**Computed values of mean nearest-neighbour distance, electron affinity and minimum direct gap across films that contain hafnium**

Listed below are 9 films that contain hafnium together with their mean nearest-neighbour distance, electron affinity and minimum direct gap. Each value is the result of an r2SCAN calculation performed in the unnamed plane-wave code.

```
crystal	crystal structure	film	mean nearest-neighbour distance (Å)	electron affinity (eV)	minimum direct gap (eV)
ThHfSi2O8(100)	I-4m2	10.3 Å	1.7262	2.5	4.906
HfO2(001)	rutile	14.6 Å	2.0179	1.6	4.241
Y2Hf2O7(010)	C2/m	9.4 Å	2.0028	1.8	4.222
La2MgHfO6(11-20)	R-3	5.7 Å	2.0601	1.7	4.214
ZrHfO4(100)	P2_1	15.3 Å	2.0520	3.5	4.018
HfTiO4(100)	–	12 Å, O at the surface	1.8942	3.6	3.968
HfCu2Se3(110)	C2/m	7.5 Å	2.3810	4.1	1.321
Ba2HfSe4(100)	I4/mmm	12.8 Å	2.7827	3.6	1.254
HfTiNi2Sn2(110)	Pmn2_1	3.8 Å	2.3914	4.1	0.281
```

A larger mean nearest-neighbour distance mostly goes together with a smaller minimum direct gap in this table. Not every pair follows the trend, however. HfO2(001) has a larger mean nearest-neighbour distance than HfTiO4(100), with 2.0179 Å compared with 1.8942 Å, but its minimum direct gap of 4.241 eV is larger than the 3.968 eV of HfTiO4(100). No crystal in the table exceeds the mean nearest-neighbour distance of Ba2HfSe4(100), which is 2.7827 Å, and none falls below that of ThHfSi2O8(100), which is 1.7262 Å.